Values of degree of spin polarisation near the Fermi level and net spin moment per atom were computed with r2SCAN in the unnamed code for 6 crystals of three elements. They are listed below. All structures used here had previously been relaxed with PBEsol. The mean atomic mass depends only on the formula and is therefore not a calculated result.

```
crystal	mean atomic mass (u)	degree of spin polarisation (%)	net moment per atom (μB)
Fe2CoPd (P4/mmm)	69	29.4	2.03
EuZrC4 (C2/m)	49	35.6	1.10
CoCu4Ru (P4/mmm)	69	47.4	0.73
ErNbC2 (R-3m)	71	90.3	0.74
MgFeO2 (R-3m)	28	100.0	1.00
LiVSe2 (R-3m)	54	100.0	0.50
```

Crystals with a higher degree of spin polarisation near the Fermi level mostly have a smaller net spin moment per atom. The trend is broken by MgFeO2 and CoCu4Ru. With 100.0 %, MgFeO2 has a higher degree of spin polarisation near the Fermi level than CoCu4Ru with 47.4 %, but the net spin moment per atom of MgFeO2 (1.00 μB) is larger than that of CoCu4Ru (0.73 μB). Of all crystals in the table, Fe2CoPd has the largest net spin moment per atom, at 2.03 μB. LiVSe2 has the smallest, at 0.50 μB.